## A table of electron affinity and ionisation energy for sheets that contain sulfur

Collected here are the electron affinity and ionisation energy of 12 sheets that contain sulfur, as obtained from r2SCAN+rVV10 calculations in VASP. All calculations start from structures relaxed earlier with PBE+D3(BJ).

| crystal | form | electron affinity (eV) | ionisation energy (eV) |
|---|---|---|---|
| HfSn2S6 | 2 layers | 5.9 | 7.15 |
| InS | parallel, S over In | 4.5 | 6.37 |
| PtS2 | single layer | 4.6 | 6.66 |
| WS2 | turned 180°, S over W | 4.0 | 5.45 |
| ZrSnS4 | single layer | 6.3 | 6.87 |
| GaInSeS | 2 layers | 4.5 | 6.16 |
| Sn2SeS3 | single layer | 5.3 | 6.78 |
| As2S3 | 2 layers | 4.0 | 5.95 |
| TiSnS4 | 2 layers | 6.4 | 6.66 |
| ZrHfS4 | single layer | 5.3 | 6.69 |
| ZrHf2S6 | 2 layers | 5.3 | 6.67 |
| Sb4Te3S3 | 2 layers | 4.6 | 5.01 |

Where the ionisation energy is higher, the electron affinity is mostly larger too. Compared with TiSnS4, Sn2SeS3 has the higher ionisation energy (6.78 eV against 6.66 eV). Even so, its electron affinity is smaller: 5.3 eV against 6.4 eV. Likewise, InS has a higher ionisation energy than Sb4Te3S3 (6.37 eV versus 5.01 eV), while its electron affinity is smaller, with 4.5 eV for InS against 4.6 eV for Sb4Te3S3. The 4 crystals that contain tin have a mean ionisation energy of 6.87 eV, the others one of 6.12 eV. With 7.15 eV, HfSn2S6 shows the highest ionisation energy of the set, whereas Sb4Te3S3, at 5.01 eV, shows the lowest ionisation energy.